For 12 crystals of space group P6_3/mmc, the formation energy and volume per atom come from calculations with PET-OMAD-S in UPET. The table collects them. The mean atomic mass column is not computed. It is fixed by the chemical formula.

| crystal | mean atomic mass (u) | formation energy (eV/atom) | volume per atom (Å³) |
|---|---|---|---|
| Zr3Al3C5 | 37.70 | -0.6022 | 12.0 |
| Sc2Al | 38.96 | -0.3543 | 20.6 |
| SrMg2 | 45.41 | -0.1081 | 30.4 |
| Zr2AlC | 55.36 | -0.7166 | 16.9 |
| BaHCl | 57.93 | -1.5912 | 22.5 |
| Ti3Sn | 65.58 | -0.3477 | 17.3 |
| BaGe3 | 88.81 | -0.4142 | 24.6 |
| Rh3Mo | 101.17 | -0.2759 | 13.8 |
| ZrPbSe3 | 107.07 | -0.7486 | 26.0 |
| Zn2Pb | 112.65 | 0.0869 | 19.6 |
| Ba3BiN | 127.00 | -0.8504 | 33.4 |
| Ir3W | 190.12 | -0.3584 | 14.3 |

Across these crystals, the volume per atom says little about the formation energy. The highest formation energy belongs to Zn2Pb, at 0.0869 eV/atom. The lowest belongs to BaHCl, at -1.5912 eV/atom.